## Calculated ionisation energy, minimum direct gap and electron affinity for films that contain germanium

The values of ionisation energy, minimum direct gap and electron affinity shown here for 16 films that contain germanium were obtained from calculations with HSE06, run in VASP. The geometries of the crystals come from an earlier relaxation with PBE.

```
crystal            crystal structure                    film  ionisation energy (eV)  minimum direct gap (eV)  electron affinity (eV)
GeO2(100)                     rutile                   8.9 Å                    9.80                      3.7                     6.1
In2Ge2O7(110)                   C2/m                  16.0 Å                    8.59                      3.3                     5.5
GeSnO4(001)                     P2/c                   7.6 Å                    8.57                      2.3                     6.3
Ge2Sn3O10(001)                     –  8 Å, Ge at the surface                    8.66                      2.1                     6.7
Si2Ge(100)                     I-4m2         7.9 Å, H-capped                    5.10                      1.9                     3.2
SiGe3Sn2(010)                     Cm         8.5 Å, H-capped                    5.00                      1.9                     3.4
Ge2SnTe2Se(11-20)               P3m1                   4.2 Å                    5.12                      1.4                     3.8
Si3GeSn2(100)                   Imm2         8.3 Å, H-capped                    4.84                      1.4                     3.4
Ge2TeS(010)                       Cm                  16.1 Å                    5.19                      1.3                     3.9
Ge3N4(0001)                   P6_3/m                   4.7 Å                    6.82                      1.3                     5.5
Sc2GeTe3Se(100)                 Imm2                  14.5 Å                    5.04                      1.3                     3.9
GeTe(11-20)                      R3m                   6.3 Å                    5.22                      1.1                     4.2
Mg6SiGeSn(100)                  Imm2                   4.6 Å                    3.99                      0.9                     3.1
Mg6SiGe2(100)                   Immm                   4.5 Å                    3.94                      0.8                     3.1
GeSn(010)                       Imm2         7.2 Å, H-capped                    4.90                      0.7                     4.2
SiGeSn3C3(11-20)                 R3m                   3.6 Å                    4.60                      0.5                     4.1
```

On the whole, electron affinity and ionisation energy rise together in this table: where the electron affinity is larger, the ionisation energy is mostly higher too. A departure from this pattern is seen for SiGeSn3C3(11-20) and Si2Ge(100). Their electron affinities are 4.1 eV and 3.2 eV, so SiGeSn3C3(11-20) has the larger electron affinity, but the ionisation energies are 4.60 eV and 5.10 eV, so the ionisation energy of SiGeSn3C3(11-20) is lower. The mean electron affinity is 6.2 eV for the 4 crystals that contain oxygen and 3.8 eV for all other entries.